Electron affinity and band gap of sheets that contain bromine, calculated values

The table below lists the electron affinity and band gap of 13 sheets that contain bromine. I calculated all values with HSE06 in VASP 6.6.1. Before these calculations, I relaxed the crystal structures with PBE.

| crystal | electron affinity (eV) | band gap (eV) |
|---|---|---|
| LaGdBr6 | 3.0 | 5.5 |
| CaCdBr4 | 3.7 | 4.6 |
| Sr3CaCd4Br16 | 3.8 | 4.4 |
| PbBrCl | 4.0 | 3.8 |
| Pb3Br4Cl2 | 4.0 | 3.8 |
| BiSbBr6 | 4.2 | 3.3 |
| MgSnBr6 | 5.1 | 3.1 |
| InBr | 2.4 | 3.1 |
| CdSnBr6 | 5.0 | 3.1 |
| ZnSnBr6 | 5.0 | 3.0 |
| HgSnBr6 | 5.0 | 2.9 |
| MgSnI4Br2 | 5.2 | 2.1 |
| Cu2Te4BrCl | 4.2 | 1.8 |

The electron affinity is largest for MgSnI4Br2, with 5.2 eV, and smallest for InBr, with 2.4 eV. Crystals with a larger electron affinity mostly have a smaller band gap. One counterexample is MgSnBr6 compared with Cu2Te4BrCl. Its electron affinity is larger (5.1 eV versus 4.2 eV), while its band gap is larger (3.1 eV versus 1.8 eV). Of the crystals in the table, 5 contain tin. Their mean electron affinity is 5.1 eV, against 3.7 eV for the remaining ones.